**Density of states near the Fermi level and surface energy in films with (11-20) faces that contain carbon**

The table lists density of states near the Fermi level and surface energy for 9 films with (11-20) faces that contain carbon. All values were calculated with PBE in GPAW.

| crystal | crystal structure | film | DOS within 0.2 eV of the Fermi level (states/eV per atom) | surface energy (J/m²) |
|---|---|---|---|---|
| WC(11-20) | WC type | 8.8 Å | 0.40 | 3.8 |
| TaNbC2(11-20) | R-3m | 4.7 Å | 0.60 | 3.3 |
| Ti2CN(11-20) | R-3m | 9.1 Å | 0.47 | 3.2 |
| Ta2SeC(11-20) | P-6m2 | 4.8 Å | 0.62 | 1.7 |
| AlWCN(11-20) | P3m1 | 9.4 Å | 0.29 | 1.7 |
| Si3GeSnC3(11-20) | P3m1 | 5.1 Å | 0.25 | 1.0 |
| In2CO(11-20) | P3m1 | 5.6 Å | 0.35 | 0.9 |
| Si6SnC(11-20) | R3m | 11.3 Å | 0.28 | 0.8 |
| Si6GeC(11-20) | P3m1 | 5.5 Å | 0.28 | 0.8 |

Crystals with a higher density of states near the Fermi level mostly have a higher surface energy as well. The trend is not strict. Take Ta2SeC(11-20) and WC(11-20). Ta2SeC(11-20) has the higher density of states near the Fermi level, 0.62 states/eV per atom against 0.40 states/eV per atom. But its surface energy is lower, 1.7 J/m² against 3.8 J/m².